Lattice parameter b, lattice parameter c and density computed for crystals of space group P2/m that contain oxygen

Calculations with LDA in Quantum ESPRESSO yielded the lattice parameter b, lattice parameter c and density of 7 crystals of space group P2/m that contain oxygen, which are listed below. Unlike the other columns, the mean atomic mass is determined by the formula alone and is not a result of the calculations.

```
crystal    b (Å)  c (Å)  density (g/cm³)  mean atomic mass (u)
TiIr3O8     3.10   8.95             10.1                    63
Cu2PdPtO4   2.87   6.16              9.7                    62
Mg4CdHgO6   3.06   7.73              6.7                    42
Mo2AsPO     3.09   8.35              6.3                    63
Mg4ZnCdO6   3.01   7.42              5.3                    31
Mg4CdNiO6   3.00   7.38              5.3                    30
Mg4CdCuO6   2.96   7.54              5.2                    31
```

Crystals with a larger lattice parameter c tend to have a larger lattice parameter b as well. Not all crystals follow this pattern. The lattice parameter c is larger for Mg4CdCuO6 (7.54 Å) than for Mg4ZnCdO6 (7.42 Å), whereas the lattice parameter b of Mg4CdCuO6 (2.96 Å) is smaller than that of Mg4ZnCdO6 (3.01 Å).